Recorded below are the elastic constant C44 and minimum optical phonon frequency of 11 crystals that contain silicon. Every value was calculated with MACE-MPA-0 using MACE.

```
crystal     structure  C44 (GPa)  min. optical phonon at Γ (cm⁻¹)
Sr3SiO          Pm-3m       36.8                             61.0
TiWSi2          P-6m2       97.8                             92.2
Co6SiGeSn         P-6       70.3                             74.4
SiSn         wurtzite       25.2                             67.3
YTaCu2Si4        P4mm       90.5                             96.8
Co2PtRuSi8     P4/mmm       59.7                             67.9
SrSi2PbO6      P4/mmm      200.8                             87.3
CoPtSi4      I4_1/amd       45.3                             86.7
Si5Ge5Sn2        P3m1       28.5                             37.3
HfNiSi4          R-3m       77.3                             96.2
Si3SnC4         P-43m      151.5                            187.3
```

On the whole, the minimum optical phonon frequency is higher where the elastic constant C44 is higher. An exception is SrSi2PbO6: its elastic constant C44 is higher than that of YTaCu2Si4 (200.8 GPa against 90.5 GPa), yet its minimum optical phonon frequency is lower (87.3 cm⁻¹ against 96.8 cm⁻¹). No crystal in the table exceeds Si3SnC4 in minimum optical phonon frequency (187.3 cm⁻¹), and none falls below Si5Ge5Sn2 (37.3 cm⁻¹).